**Formation energy, density and band gap for a set of crystals of space group Imm2 that contain tellurium**

The formation energy, density and band gap in this table were calculated for 7 crystals of space group Imm2 that contain tellurium with LDA. The calculations were run in VASP 6.6.1.

\begin{tabular}{lrrr}
\hline
crystal & formation energy (eV/atom) & density (g/cm³) & band gap (eV) \\
\hline
Sc2GeTe2Se2 & -0.9906 & 5.512 & 0.152 \\
MgZn2Te3 & -0.5275 & 5.160 & 1.554 \\
Zn3Be2Te4Se & -0.4109 & 5.618 & 1.545 \\
Zn3Pb2Te4Se & -0.2565 & 6.290 & 0.000 \\
ZnHg2Te3 & -0.2180 & 7.521 & 0.000 \\
CdHg4Te5 & -0.1813 & 7.690 & 0.000 \\
GeSb2Te2Se2 & -0.0719 & 6.191 & 0.000 \\
\hline
\end{tabular}

At 7.690 g/cm³, the density of CdHg4Te5 is the highest listed here. The lowest value, 5.160 g/cm³, is that of MgZn2Te3. As a rule, though with some exceptions, the crystals with the larger band gaps have the lower densities.

Zn3Be2Te4Se goes against this trend. Its band gap is larger than that of Sc2GeTe2Se2, 1.545 eV against 0.152 eV. Yet its density is higher, 5.618 g/cm³ against 5.512 g/cm³. The 4 crystals that contain selenium have a mean density of 5.903 g/cm³, and the others one of 6.790 g/cm³.